Point defects in crystals that contain oxygen compared by density of states near the Fermi level and maximum atomic spin moment

This table holds 12 point defects in crystals that contain oxygen. Each row gives the density of states near the Fermi level and maximum atomic spin moment, calculated with r2SCAN in the unnamed code. PBE provides the relaxed structures. The calculations here start from them.

```
crystal    crystal structure                                              defect  DOS within 0.4 eV of the Fermi level (states/eV per atom)  max. spin moment of an atom (μB)
TiAlO3                   R-3                          Zr-doped, cell of 40 atoms                                                      0.152                              0.79
V3Al3C4O4                 Pm                                               25% F                                                      0.168                              1.40
VInO3                    R32                                             4.17% F                                                      0.210                              1.66
V2In2S3O3                 C2                                            16.7% Cl                                                      0.237                              1.59
TiVW2O8                 Immm                  Ti-on-W antisite, cell of 36 atoms                                                      0.289                              1.68
LiCo2O4                 P2/m                                            12.5% Fe                                                      0.321                              2.27
NbVO4                   Pmma  O vacancy (next to 1 Nb and 2 V), cell of 23 atoms                                                      0.333                              1.31
TiRuO4                  Cmmm                          Ta-doped, cell of 24 atoms                                                      0.347                              1.05
VO2                 P4_2/mnm                           W-doped, cell of 24 atoms                                                      0.357                              1.14
Sr3VRuO7                I4mm                    V interstitial, cell of 25 atoms                                                      0.385                              1.65
CoO                     R-3m                    F interstitial, cell of 29 atoms                                                      0.475                              2.45
V2O3                    R-3c                    V interstitial, cell of 41 atoms                                                      0.540                              1.44
```

In this table the density of states near the Fermi level and the maximum atomic spin moment show no clear relation. The F interstitial in CoO has the largest maximum atomic spin moment in the table, at 2.45 μB. Zr-doped TiAlO3 has the smallest, at 0.79 μB. The mean maximum atomic spin moment is 1.17 μB for the 3 crystals that contain titanium and 1.66 μB for all others.